We computed minimum direct gaps with r2SCAN0 in the unnamed code for 10 crystals that contain oxygen, and the table gives the results. The structures used here had already been relaxed with PBEsol. The mean atomic mass simply comes from the formula and is not an output of the calculations.

\begin{tabular}{lrrr}
\hline
crystal & structure & mean atomic mass (u) & minimum direct gap (eV) \\
\hline
HfSiO4 & Cmc2\_1 & 45.1 & 7.397 \\
LuAlGa2O6 & R3 & 43.7 & 6.640 \\
Na2TiO3 & C2/c & 23.6 & 6.181 \\
AlGa2InO6 & R3 & 37.7 & 5.656 \\
BaSrHfSnO6 & P4/nmm & 61.8 & 5.494 \\
TiO2 & Pbcn & 26.6 & 5.330 \\
La3Sb5O12 & I-43m & 60.9 & 5.204 \\
Lu2Zr2O7 & Fd-3m & 58.6 & 4.974 \\
La2SnPbO6 & R-3 & 70.0 & 4.936 \\
LaSO & Cmce & 62.3 & 4.108 \\
\hline
\end{tabular}

The minimum direct gap runs from 4.108 eV for LaSO up to 7.397 eV for HfSiO4. The mean atomic mass and the minimum direct gap tend to move in opposite directions: where the mean atomic mass is higher, the minimum direct gap is mostly smaller.

The tendency does not hold for HfSiO4 and TiO2. The mean atomic mass is 45.1 u for HfSiO4 and 26.6 u for TiO2, while the minimum direct gap is 7.397 eV and 5.330 eV respectively, so the minimum direct gap of HfSiO4 is larger. Likewise, when we compare BaSrHfSnO6 with Lu2Zr2O7, we see a higher mean atomic mass for BaSrHfSnO6 (61.8 u vs. 58.6 u) together with a larger minimum direct gap (5.494 eV vs. 4.974 eV). With mean atomic masses of 61.8 u and 62.3 u, BaSrHfSnO6 and LaSO are almost alike in this respect, yet their minimum direct gaps differ clearly (5.494 eV and 4.108 eV). The 3 crystals that contain lanthanum have a mean minimum direct gap of 4.749 eV, and the others one of 5.953 eV.

Keep in mind that some of these crystals exist only on paper, and calculations like these cannot show whether all of them can be made.